**The change in volume per atom, maximum gap near the Fermi level and distance to the site's neighbours of point defects in crystals that contain carbon**

Here we compare 8 point defects in crystals that contain carbon by their change in volume per atom, maximum gap near the Fermi level and distance to the site's neighbours. The values are not measured but calculated, with PBE in VASP.

| crystal | crystal structure | defect | change in volume (%) | max. gap near the Fermi level (eV) | mean distance to neighbours (Å) |
|---|---|---|---|---|---|
| MgC2 | I4/mmm | N-doped, cell of 24 atoms | −2.610 | 1.586 | 1.2005 |
| SiC | zinc blende | B-doped, cell of 32 atoms | −2.092 | 1.355 | 1.7526 |
| LiC | Immm | 12.5% Mg, −1.5% biaxial strain in the (100) plane | −1.780 | 3.045 | 2.1702 |
| ZnHgC2O6 | R-3 | Ag-doped, cell of 40 atoms | −0.605 | 1.575 | 2.3974 |
| Al2CS | R3m | 7.14% Ge | −0.219 | 0.918 | 1.9944 |
| Si4SnC5 | I-4m2 | Bi-doped, cell of 50 atoms | 0.594 | 1.129 | 2.2047 |
| Si2C3 | I-4m2 | B-doped, cell of 50 atoms | 0.815 | 1.094 | 1.9094 |
| Si2GeC3 | P3m1 | Ga-doped, cell of 24 atoms | 1.272 | 0.613 | 2.0514 |

As a rule, though not always, the crystals whose maximum gap near the Fermi level is larger are those whose change in volume per atom is smaller. Not every pair fits, however. For LiC with 12.5% Mg and N-doped MgC2 the maximum gap near the Fermi level is 3.045 eV and 1.586 eV, and the change in volume per atom is −1.780 % and −2.610 %, so the larger maximum gap near the Fermi level here goes with the larger change in volume per atom. The 4 crystals that contain silicon have a mean change in volume per atom of 0.147 %, the others one of −1.303 %. Although N-doped MgC2 and Ag-doped ZnHgC2O6 are almost alike in maximum gap near the Fermi level (1.586 eV against 1.575 eV), they are clearly apart in change in volume per atom, with −2.610 % and −0.605 %. No crystal in the table exceeds Ga-doped Si2GeC3 in change in volume per atom, which reaches 1.272 % there, and none falls below N-doped MgC2, at −2.610 %.